In this example, the chgnet package and CHGNet 0.3.0 were used to calculate the distance to the site's neighbours and change in volume per atom for 11 lead-doped crystals, and the results are collected in the table below.

```
crystal     crystal structure                                                                defect  mean distance to neighbours (Å)  change in volume (%)
Li3Al2GaO6               C2/m                                            Pb-doped, cell of 36 atoms                           2.2675                   6.7
B6P                      R-3m                                            Pb-doped, cell of 28 atoms                           2.2442                   5.8
CuAuO                    Cmme                                            Pb-doped, cell of 24 atoms                           2.4397                   5.6
Na6S2ClO8F              Fm-3m                                            Pb-doped, cell of 36 atoms                           2.5288                   3.3
MnGaCo2               Heusler                                            Pb-doped, cell of 32 atoms                           2.6540                   3.3
ScGaIn2O6                  R3                                            Pb-doped, cell of 40 atoms                           2.2983                   3.2
Ga2SbAs                 P-4m2                                            Pb-doped, cell of 32 atoms                           2.8870                   2.4
GaInCu2Te4                I-4                                            Pb-doped, cell of 32 atoms                           3.0704                   2.0
Al2GaIn2P5                 Cm                                            Pb-doped, cell of 30 atoms                           2.6996                   1.2
Tl3Br2Cl                P-6m2  Pb-doped, −2.4% biaxial strain in the (0001) plane, cell of 24 atoms                           3.1096                   0.8
SrTiO3                 I4/mcm                                            Pb-doped, cell of 40 atoms                           2.8133                   0.3
```

Next, compare distance to the site's neighbours and change in volume per atom. In this table, a larger distance to the site's neighbours usually goes along with a smaller change in volume per atom. Looking closely, Pb-doped Ga2SbAs and Pb-doped Al2GaIn2P5 do not fit the pattern. The distance to the site's neighbours is 2.8870 Å for Pb-doped Ga2SbAs and 2.6996 Å for Pb-doped Al2GaIn2P5, while the change in volume per atom is 2.4 % for Pb-doped Ga2SbAs and 1.2 % for Pb-doped Al2GaIn2P5, so the change in volume per atom of Pb-doped Ga2SbAs is larger.

Look at Pb-doped Li3Al2GaO6 next to Pb-doped ScGaIn2O6. Both have about the same distance to the site's neighbours (2.2675 Å against 2.2983 Å), but the change in volume per atom is 6.7 % for Pb-doped Li3Al2GaO6 and 3.2 % for Pb-doped ScGaIn2O6. Among these crystals, Pb-doped Tl3Br2Cl has the largest distance to the site's neighbours (3.1096 Å). The smallest value, 2.2442 Å, is found for Pb-doped B6P. If we average separately, the 5 crystals that contain oxygen reach a mean distance to the site's neighbours of 2.4695 Å, and the rest reach 2.7775 Å.